This table holds calculated density of states near the Fermi level and work function for 10 films with (001) faces. I ran the calculations in VASP 6.6.1 at the r2SCAN level. For the structures I relied on a prior relaxation with PBE.

| crystal | crystal structure | film | DOS within 0.2 eV of the Fermi level (states/eV per atom) | work function (eV) |
|---|---|---|---|---|
| TiGe2(001) | Fddd | 8.8 Å | 0.86 | 4.15 |
| WSiGe(001) | Cmcm | 4.6 Å | 0.81 | 4.89 |
| NiAsSe(001) | P2_13 | 5.9 Å | 0.79 | 4.96 |
| Ni3Ag2Sn2(001) | C2/m | 10.2 Å | 0.63 | 4.27 |
| TaW2(001) | Fmmm | 13.6 Å | 0.60 | 4.92 |
| LaNiBN(001) | P4/nmm | 7.5 Å | 0.59 | 2.05 |
| AuSn4(001) | – | 10 Å, Sn at the surface | 0.43 | 4.46 |
| NiCu6(001) | C2/m | 7.6 Å | 0.43 | 4.52 |
| Zr2HfN3(001) | I4/mmm | 13.7 Å | 0.33 | 1.97 |
| Au(001) | bcc | 5.0 Å | 0.27 | 4.88 |

Sorting the crystals by density of states near the Fermi level does not bring their work function into any recognisable order. Of the crystals listed, TiGe2(001) has the highest density of states near the Fermi level (0.86 states/eV per atom) and Au(001) the lowest density of states near the Fermi level (0.27 states/eV per atom). With a density of states near the Fermi level of 0.60 states/eV per atom for TaW2(001) and 0.59 states/eV per atom for LaNiBN(001), the two are close in density of states near the Fermi level. Their work function, however, is 4.92 eV and 2.05 eV.